Calculated work function, maximum atomic spin moment and density of states near the Fermi level of films that contain nickel

For 8 films that contain nickel, the table gives the work function, maximum atomic spin moment and density of states near the Fermi level as calculated with PBEsol in GPAW 26.7.0.

| crystal | crystal structure | film | work function (eV) | max. spin moment of an atom (μB) | DOS within 0.2 eV of the Fermi level (states/eV per atom) |
|---|---|---|---|---|---|
| Mg3Ni2O5(110) | – | 7 Å, Ni at the surface | 5.59 | 1.482 | 0.46 |
| FeNi2Pt(110) | Imma | 8.5 Å | 5.29 | 2.979 | 0.83 |
| Al6Co5Ni4Cu5(110) | – | 10 Å, Ni at the surface | 4.96 | 1.442 | 0.87 |
| Al3Fe2Ni5(110) | – | 10 Å, Fe at the surface | 4.83 | 2.936 | 0.76 |
| FeNiB2(010) | – | 7 Å, Fe at the surface | 4.82 | 1.902 | 0.59 |
| FeCoNi(110) | I4mm | 3.5 Å | 4.68 | 2.801 | 1.29 |
| Co2NiCu3(11-20) | – | 7 Å, Ni at the surface | 4.54 | 1.607 | 1.01 |
| Ni3Cu2Ag(11-20) | – | 7 Å, Ag at the surface | 4.44 | 0.518 | 1.07 |

No crystal in the table exceeds the density of states near the Fermi level of FeCoNi(110) (1.29 states/eV per atom), and none falls below that of Mg3Ni2O5(110) (0.46 states/eV per atom). As a tendency, crystals whose work function is larger have a lower density of states near the Fermi level. A counterexample is FeNi2Pt(110), whose work function of 5.29 eV is larger than the 4.82 eV of FeNiB2(010), while its density of states near the Fermi level, 0.83 states/eV per atom, is higher than the 0.59 states/eV per atom found for FeNiB2(010). Averaged over the 3 crystals that contain cobalt, the density of states near the Fermi level is 1.06 states/eV per atom, against 0.74 states/eV per atom for the rest.